### Band gaps of crystals that contain sulfur

For 10 crystals that contain sulfur the band gaps were computed with AK13, using VASP, and the results are listed below. The atomic positions and cell shapes were taken from a prior r2SCAN relaxation. The mean atomic mass is listed for reference. It is fixed by the formula rather than computed.

```
crystal,structure,band gap (eV),mean atomic mass (u)
CuInS2,P1,0.2,60.6
CdCu2SiSeS3,Cm,1.8,55.3
CuInS2,I-42d,0.9,60.6
Ga2S3,Cc,3.0,47.1
BeAg2SnS4,I-4,1.9,59.0
Al4Cu4Se7S,Imm2,1.9,59.2
NbCu3S4,I-42m,0.4,51.5
CuInS2,Aem2,0.2,60.6
InS,Pnnm,2.2,73.4
Lu4Cu4Se7S,Imm2,2.0,96.2
```

Among the crystals, 7 contain copper. Their average band gap is 1.1 eV, against 2.4 eV for the rest of the table. In this table there is no clear relation between the band gap and the mean atomic mass.